# Results for crystals of three elements: effective electron mass and minimum direct gap

We start with 15 crystals of three elements. Their effective electron mass and minimum direct gap were calculated with r2SCAN in GPAW 26.7.0, and the table shows the results. The structures themselves come from an earlier relaxation with PBEsol, not from the method used for the properties. The mean atomic mass, by contrast, is not a result of the calculations. It can be found from the formula.

| crystal | structure | mean atomic mass (u) | electron mass (mₑ) | minimum direct gap (eV) |
|---|---|---|---|---|
| Li5PO | F-43m | 11.67 | 0.21 | 1.2 |
| NaLi2F3 | P2/m | 15.64 | 0.72 | 8.6 |
| Si2N2O | Cmc2_1 | 20.04 | 0.46 | 5.6 |
| GaAl3N4 | P-43m | 25.84 | 0.43 | 4.0 |
| GaAlN2 | R3m | 31.18 | 0.24 | 3.4 |
| YHF2 | P4/mmm | 31.98 | 1.89 | 4.8 |
| TiGeO3 | cubic perovskite | 33.70 | 0.29 | 2.5 |
| ZnGeN2 | R-3m | 41.51 | 0.36 | 1.5 |
| GeSnO4 | I4_1md | 42.56 | 0.22 | 1.7 |
| CaWO4 | I4_1/amd | 47.99 | 1.16 | 4.8 |
| Y3TaO7 | C222_1 | 50.88 | 1.18 | 4.3 |
| ZrSnC2 | P-4m2 | 58.49 | 0.32 | 1.0 |
| MgZnSe2 | P3m1 | 61.91 | 0.16 | 2.3 |
| RbAgCl2 | P-3m1 | 66.06 | 0.37 | 3.2 |
| Cd4SeS3 | P3m1 | 78.10 | 0.14 | 1.2 |

If you sort the table by minimum direct gap, you will find that a larger minimum direct gap generally means a larger effective electron mass. Not every pair follows this pattern. Compare MgZnSe2 and ZrSnC2: MgZnSe2 has the larger minimum direct gap, 2.3 eV to 1.0 eV, and still its effective electron mass, 0.16 mₑ, is smaller than the 0.32 mₑ of ZrSnC2. Comparing Si2N2O with Y3TaO7 gives another counterexample. The minimum direct gap of Si2N2O, at 5.6 eV, is larger than the 4.3 eV of Y3TaO7, whereas its effective electron mass, at 0.46 mₑ, is smaller than the 1.18 mₑ found for Y3TaO7. The effective electron mass is largest for YHF2 (1.89 mₑ) and smallest for Cd4SeS3 (0.14 mₑ).